# Computed density of states near the Fermi level, lattice parameter a and density for crystals of the CdI2 type

Below are 6 crystals of the CdI2 type. Their density of states near the Fermi level, lattice parameter a and density were calculated with optB88-vdW. The program was CP2K. Unlike the other values, the mean atomic mass is fixed by the formula.

```
crystal  mean atomic mass (u)  DOS within 0.2 eV of the Fermi level (states/eV per atom)  a (Å)  density (g/cm³)
HfTe2                   144.6                                                      0.208  4.005            7.560
Ta2C                    124.6                                                      0.247  3.115           14.898
WMo2                    125.2                                                      0.591  4.493           12.983
Hf2C                    123.0                                                      0.646  3.268           12.474
Zr2C                     64.8                                                      0.725  3.320            6.244
Ti2C                     35.9                                                      0.787  3.058            4.511
```

The mean atomic mass and the lattice parameter a tend to rise together. There may be exceptions. Not every pair follows the trend. For Ta2C, the mean atomic mass is 124.6 u and the lattice parameter a is 3.115 Å. For Zr2C, they are 64.8 u and 3.320 Å. So Ta2C has the higher mean atomic mass but the smaller lattice parameter a. No crystal in the table has a lattice parameter a above that of WMo2, which is 4.493 Å. No crystal has one below that of Ti2C, which is 3.058 Å. The series Ti2C 3.058 Å, Zr2C 3.320 Å, Hf2C 3.268 Å replaces one element by the next one down the group. The lattice parameter a shows no steady trend. Compare Ta2C with WMo2. The mean atomic mass is almost equal, 124.6 u against 125.2 u. The lattice parameter a is not, 3.115 Å against 4.493 Å.